**Computed entropy at 298 K and formation energy for crystals that contain tellurium**

For 9 crystals that contain tellurium, we calculate the entropy at 298 K and formation energy with PET-OMAD-S, running the calculations in UPET 0.3.1, and collect the results in the table below. The mean atomic mass does not come from the calculations. It follows directly from the chemical formula.

```
crystal           mean atomic mass (u)  entropy at 298 K (J/(K·mol of atoms))  formation energy (eV/atom)
MgZnTe2 (P3m1)                      86                                     40                     -0.5931
Cd4Te3S (P-43m)                    108                                     45                     -0.4185
Sn3Te2S (P-3m1)                    107                                     48                     -0.3371
Tl2Bi2TeSe3 (Cm)                   149                                     53                     -0.3828
Al2HgTe4 (I-4)                     109                                     42                     -0.3362
Sr4TeS3 (Pm-3m)                     72                                     39                     -2.0112
Sr3CaTe4 (Pm-3m)                   102                                     45                     -1.7090
Zn4Te3Se (P-4m2)                    90                                     40                     -0.4573
MgCd2Te3 (I-4m2)                   105                                     45                     -0.5260
```

Crystals with a higher entropy at 298 K mostly have a higher mean atomic mass as well. With an entropy at 298 K of 48 J/(K·mol of atoms), Sn3Te2S outranks Al2HgTe4 at 42 J/(K·mol of atoms). Its mean atomic mass, however, comes out lower: 107 u for Sn3Te2S against 109 u for Al2HgTe4. Tl2Bi2TeSe3 has the highest entropy at 298 K in the table, 53 J/(K·mol of atoms), while Sr4TeS3 has the lowest, 39 J/(K·mol of atoms).